Computed shear modulus and minimum optical phonon frequency of selected crystals that contain germanium

Listed below are 14 crystals that contain germanium together with their shear modulus and minimum optical phonon frequency. All values were obtained from PET-OMat-S calculations performed in UPET.

```
crystal              shear modulus (GPa)  min. optical phonon at Γ (cm⁻¹)
MgGeN2 (P3m1)                       71.5                           143.67
Ti3Nb3SiGe2 (P-62m)                 84.8                           139.75
MoSiGe (Pmn2_1)                    108.3                           115.43
NbV3Si3Ge (Pm)                      63.7                            97.96
NiPd3Si2Ge2 (Pm)                    47.5                            91.61
NiIrSiGe (P2_1/m)                   67.0                            89.77
Pd2SiGe (Pmn2_1)                    45.1                            82.76
NaZnGe (P4/nmm)                     19.9                            76.28
Si3Ge4Sn (P-43m)                    43.7                            70.11
Ge9C (Imm2)                         48.4                            64.15
Ge5Sn2C (R3m)                       37.0                            40.75
Si5GePb2 (Cm)                       28.8                            39.60
Ge3Sb4 (P6_3/m)                      8.6                            20.97
TiNi6SiGe5 (P-6m2)                  62.9                           -55.91
```

As a tendency, the minimum optical phonon frequency is higher for crystals whose shear modulus is higher. TiNi6SiGe5 and NaZnGe run against the tendency: with a shear modulus of 62.9 GPa against 19.9 GPa, TiNi6SiGe5 has the higher shear modulus, whereas its minimum optical phonon frequency, -55.91 cm⁻¹ against 76.28 cm⁻¹, is lower. Although their shear modulus is almost equal, 63.7 GPa for NbV3Si3Ge and 62.9 GPa for TiNi6SiGe5, the minimum optical phonon frequency differs markedly: 97.96 cm⁻¹ against -55.91 cm⁻¹. MgGeN2 shows the highest minimum optical phonon frequency in the set, 143.67 cm⁻¹, while TiNi6SiGe5 shows the lowest, -55.91 cm⁻¹. Where a phonon frequency in the table is negative, it should be read as an imaginary frequency. This indicates that the structure is unstable in the form considered. Not every crystal listed here has necessarily been made, and calculations of this kind cannot establish whether it can be. Some are known only on paper.